# Table of band gap and density: crystals that contain oxygen

Below are 8 crystals that contain oxygen. Their band gap and density come from PBE calculations run in VASP. The mean atomic mass is not a calculated result. It follows directly from the formula. Measured band gaps are usually larger than those calculated with PBE. Densities calculated with PBE are usually slightly too low, because the volumes come out slightly larger than measured.

```
crystal            mean atomic mass (u)  band gap (eV)  density (g/cm³)
AlTlO2 (Fd-3m)                       66          2.193             6.62
YAgSO (I-4m2)                        61          0.000             5.55
TaBiSb2O10 (Pm)                      57          0.000             6.29
Nb2PbO6 (R3)                         54          2.749             6.33
CaSnO3 (R-3)                         41          2.900             4.95
TiNbO4 (Pmn2_1)                      34          0.000             4.99
Ca3SiO (Imma)                        33          0.145             2.58
Al4CdCuO8 (F-43m)                    29          0.000             4.72
```

In this table the band gap and the density show no clear relation.